Results for films that contain niobium, density of states near the Fermi level, surface energy and work function

The table below lists the density of states near the Fermi level, surface energy and work function of 10 films that contain niobium, all calculated with PBE in Quantum ESPRESSO 7.5.

| crystal | crystal structure | film | DOS within 0.2 eV of the Fermi level (states/eV per atom) | surface energy (J/m²) | work function (eV) |
|---|---|---|---|---|---|
| NbWO4(010) | Cmmm | 7.1 Å | 0.47 | 0.96 | 5.253 |
| NbSiC2(11-20) | P6_3mc | 6.4 Å | 0.32 | 1.67 | 3.762 |
| TiNb(100) | Cmmm | 9.8 Å | 1.49 | 1.92 | 3.451 |
| TaNb2(001) | Fmmm | 21.1 Å | 1.39 | 2.03 | 4.537 |
| Ti2Nb5(110) | C2/m | 9.0 Å | 1.50 | 2.14 | 4.152 |
| NbW2Si6(100) | C2/m | 8.0 Å | 0.59 | 2.17 | 4.337 |
| ZrNbN2(11-20) | P-6m2 | 4.6 Å | 0.78 | 2.29 | 3.664 |
| NbMoCN(11-20) | P3m1 | 8.8 Å | 0.39 | 2.35 | 3.799 |
| NbW(100) | Cmme | 9.7 Å | 1.17 | 3.23 | 3.865 |
| Ta2NbC3(10-10) | P-3m1 | 11.0 Å | 0.41 | 3.27 | 4.197 |

The surface energy is highest for Ta2NbC3(10-10), at 3.27 J/m², and lowest for NbWO4(010), at 0.96 J/m². There is no obvious connection between the surface energy and the work function across these crystals.